Mean nearest-neighbour distance and bulk modulus for a set of crystals that contain indium

Here we compare 9 crystals that contain indium. For each one the table gives the mean nearest-neighbour distance and bulk modulus. The values come from PBEsol calculations in VASP 6.6.1.

\begin{tabular}{lrrr}
\hline
crystal & structure & mean nearest-neighbour distance (Å) & bulk modulus (GPa) \\
\hline
VInCd2O6 & C2/m & 1.9647 & 178.9 \\
Mg2Ga3InO8 & R-3m & 2.0045 & 164.4 \\
InAgO2 & R-3m & 2.0898 & 123.7 \\
InOF & R-3m & 2.2150 & 160.8 \\
AlIn2P3 & P-3m1 & 2.6257 & 91.3 \\
GaInSbAs & P4mm & 2.6613 & 46.4 \\
AlGaIn2Sb4 & Cm & 2.6988 & 46.1 \\
AlInBi2 & P-4m2 & 2.7995 & 38.8 \\
LiIn & Fd-3m & 2.9346 & 38.7 \\
\hline
\end{tabular}

The bulk modulus and the mean nearest-neighbour distance tend to move in opposite directions. A higher bulk modulus usually goes with a smaller mean nearest-neighbour distance. An exception is InOF against InAgO2: InOF has the higher bulk modulus of the two (160.8 GPa against 123.7 GPa), yet its mean nearest-neighbour distance of 2.2150 Å is larger than that of InAgO2 (2.0898 Å).